**Computed density and volume per atom for crystals of space group P4/mmm**

The table lists the density and volume per atom of 10 crystals of space group P4/mmm, calculated with PBE in the unnamed plane-wave code. Mean atomic masses are obtained from the chemical formula, not from the calculations.

\begin{tabular}{lrrr}
\hline
crystal & density (g/cm³) & volume per atom (Å³) & mean atomic mass (u) \\
\hline
Ga4SeS & 4.1 & 26.26 & 65 \\
Mo & 8.6 & 18.46 & 96 \\
NaCr & 2.5 & 24.58 & 37 \\
Ca2SeO & 3.5 & 21.04 & 44 \\
MgH2 & 1.5 & 9.56 & 9 \\
YCuBP & 4.4 & 18.44 & 49 \\
Bi2Te2O3 & 6.0 & 28.65 & 103 \\
MgCd3S4 & 5.1 & 20.12 & 61 \\
YF5 & 3.0 & 17.05 & 31 \\
La2SiF2 & 3.3 & 34.21 & 69 \\
\hline
\end{tabular}

Crystals with a higher mean atomic mass mostly have a larger volume per atom as well. Mo does not follow this tendency: its mean atomic mass is higher than that of NaCr (96 u compared with 37 u), yet its volume per atom is smaller (18.46 Å³ compared with 24.58 Å³). The largest volume per atom belongs to La2SiF2 (34.21 Å³). The smallest belongs to MgH2 (9.56 Å³).

Calculations with PBE typically give slightly larger volumes than measurement, and correspondingly slightly lower densities.